The table below covers 11 crystals of two elements. The volume per atom, density and density of states near the Fermi level in it were calculated with PBE+D3(BJ), using VASP.

| crystal | volume per atom (Å³) | density (g/cm³) | DOS within 0.2 eV of the Fermi level (states/eV per atom) |
|---|---|---|---|
| InSe (rock salt) | 24.904 | 6.5 | 0.493 |
| CaN2 (I4/mmm) | 12.525 | 3.0 | 0.444 |
| In2Cu (I4/mmm) | 19.883 | 8.2 | 0.354 |
| AuSe3 (P4/mmm) | 21.504 | 8.4 | 0.441 |
| GaAs (rock salt) | 18.793 | 6.4 | 0.550 |
| Li2Au (I4/mcm) | 16.652 | 7.0 | 0.292 |
| NbS2 (P6_3mc) | 18.575 | 4.7 | 0.558 |
| PdTe2 (CdI2 type) | 23.828 | 8.4 | 0.482 |
| HfTe2 (CdI2 type) | 28.551 | 8.4 | 0.295 |
| CdBi2 (I4/mmm) | 27.889 | 10.5 | 0.567 |
| SnSe2 (P6_3/mmc) | 24.435 | 6.3 | 0.413 |

- Among these crystals, CdBi2 has the highest density of states near the Fermi level, 0.567 states/eV per atom, while Li2Au has the lowest, 0.292 states/eV per atom.
- Knowing the density of a crystal in this table doesn't really tell you much about its density of states near the Fermi level.
- Compare GaAs and SnSe2. Their density is nearly the same, 6.4 g/cm³ and 6.3 g/cm³, but their density of states near the Fermi level differs clearly, 0.550 states/eV per atom against 0.413 states/eV per atom.